**Formation energy and volume per atom in crystals that contain bismuth, calculated values**

The formation energy and volume per atom of 10 crystals that contain bismuth are given below. Each value is a calculated result. The calculations used LDA in SIESTA 5.4.2. LDA usually gives volumes slightly smaller than measured. Its densities are therefore slightly too high.

```
crystal        structure  formation energy (eV/atom)  volume per atom (Å³)
CsZn4Bi2As        P4/mmm                      -0.019                25.280
BiSbTe3             R-3m                      -0.174                32.269
GeBi2Te4            R-3m                      -0.187                31.220
Bi8Te9              R-3m                      -0.201                33.276
InBi2SbTe6           R3m                      -0.209                31.866
Sc2Bi2Te3           R-3m                      -0.268                29.127
SnBiSbSe4            R3m                      -0.365                26.822
NbBi2SbF2          P-6m2                      -0.842                19.791
Sr2CaCu2Bi2O8     I4/mmm                      -2.107                13.535
TaV2BiO10             Pm                      -2.275                13.299
```

The formation energy mostly grows with the volume per atom. A few crystals may break this pattern. Compare InBi2SbTe6 with CsZn4Bi2As. The volume per atom is larger for InBi2SbTe6, at 31.866 Å³ against 25.280 Å³. The formation energy of InBi2SbTe6, -0.209 eV/atom, is nevertheless lower than that of CsZn4Bi2As, -0.019 eV/atom.